Calculated volume per atom and density for crystals of space group P2

What follows is a table of volume per atom and density for 8 crystals of space group P2, computed with SevenNet-l3i5 in SevenNet 0.13.0. Unlike the other columns, the mean atomic mass follows from the formula alone.

| crystal | mean atomic mass (u) | volume per atom (Å³) | density (g/cm³) |
|---|---|---|---|
| ZrSiO4 | 31 | 19.3 | 2.625 |
| TiSiGeO6 | 27 | 17.0 | 2.650 |
| ZrSiGeO6 | 32 | 18.7 | 2.837 |
| HfSiGeO6 | 42 | 18.3 | 3.776 |
| HfSiSnO6 | 47 | 20.5 | 3.794 |
| HfNbVSi6 | 55 | 14.6 | 6.194 |
| Ge3SnO8 | 39 | 10.2 | 6.290 |
| Co2WMoO8 | 44 | 11.4 | 6.375 |

- Crystals with a higher density mostly have a smaller volume per atom, though not in every case.
- Not every crystal follows the trend. For HfSiSnO6 the density is 3.794 g/cm³, higher than the 2.650 g/cm³ of TiSiGeO6, and still its volume per atom (20.5 Å³) is larger than that of TiSiGeO6 (17.0 Å³).
- The reason HfSiSnO6 is denser than TiSiGeO6 despite its larger volume per atom is the mean atomic mass, 47 u for HfSiSnO6 against 27 u for TiSiGeO6. Since density is that mass divided by the volume per atom, this difference outweighs the larger volume.
- Between HfNbVSi6 and Ge3SnO8 there is little difference in density (6.194 g/cm³ vs. 6.290 g/cm³), but a clear one in volume per atom (14.6 Å³ vs. 10.2 Å³).